Here we collect calculated formation energy, Young's modulus and maximum zone-centre phonon frequency without LO shift for 9 crystals that contain indium. The calculations used PET-OMat-S+D3(BJ) and were run in UPET.

| crystal | structure | formation energy (eV/atom) | Young's modulus (GPa) | max. phonon at Γ, no LO shift (cm⁻¹) |
|---|---|---|---|---|
| Sc3In2N5 | C2/m | -1.198 | 295.6 | 587 |
| In8Se5S3 | Cm | -0.530 | 38.1 | 277 |
| GaIn5Se5S | Cm | -0.511 | 40.6 | 284 |
| GaInSe2 | C2/m | -0.478 | 38.4 | 253 |
| GaInTeSe | Cm | -0.371 | 32.6 | 267 |
| GaIn5P6 | P3m1 | -0.205 | 82.2 | 357 |
| InAs | zinc blende | -0.166 | 66.6 | 209 |
| Ga2InSb3 | P3m1 | -0.049 | 59.4 | 212 |
| GaIn2Sb3 | Cmc2_1 | -0.045 | 56.1 | 208 |

- The maximum zone-centre phonon frequency without LO shift and the formation energy tend to move in opposite directions here: a higher maximum zone-centre phonon frequency without LO shift usually comes with a lower formation energy.
- GaIn5P6 and In8Se5S3 go against this trend. GaIn5P6 has the higher maximum zone-centre phonon frequency without LO shift of the two (357 cm⁻¹ against 277 cm⁻¹), yet its formation energy (-0.205 eV/atom) is higher than that of In8Se5S3 (-0.530 eV/atom).
- Looking at the maximum zone-centre phonon frequency without LO shift column, the largest value is 587 cm⁻¹ for Sc3In2N5 and the smallest is 208 cm⁻¹ for GaIn2Sb3.